I've put the effective hole mass, formation energy and band gap of 9 crystals that contain oxygen into the table below. The figures come from PBE calculations run in VASP 6.6.1. Unlike the other values, the mean atomic mass does not depend on the calculations, only on the formula.

| crystal | structure | hole mass (mₑ) | formation energy (eV/atom) | mean atomic mass (u) | band gap (eV) |
|---|---|---|---|---|---|
| Ba2SrTi3O9 | P3m1 | 1.404 | -3.1134 | 43 | 2.4 |
| BaZr2SnO6 | Amm2 | 3.247 | -2.8667 | 53 | 3.2 |
| BaZr2TiPb2O9 | P3m1 | 1.707 | -2.6995 | 62 | 2.6 |
| SrTi2SnO6 | R32 | 1.000 | -2.6915 | 40 | 1.3 |
| HfAl2PbO6 | P-3m1 | 1.534 | -2.5498 | 54 | 1.2 |
| Ba4CaO5 | I4/mmm | 1.097 | -2.5101 | 67 | 2.1 |
| NaLiNb2O4 | P-3m1 | 0.679 | -2.3383 | 35 | 1.5 |
| GeSn3Bi4O14 | R-3m | 2.491 | -1.4666 | 68 | 2.7 |
| CdCO3 | R-3c | 1.802 | -1.3787 | 34 | 2.6 |

On the whole, crystals with a larger band gap also have a larger effective hole mass, though not without exceptions. There are exceptions, such as Ba4CaO5 compared with HfAl2PbO6. The band gap is larger for Ba4CaO5, at 2.1 eV rather than 1.2 eV, and yet the effective hole mass is smaller, at 1.097 mₑ rather than 1.534 mₑ. BaZr2SnO6 has the largest band gap in the table, at 3.2 eV, and HfAl2PbO6 the smallest, at 1.2 eV.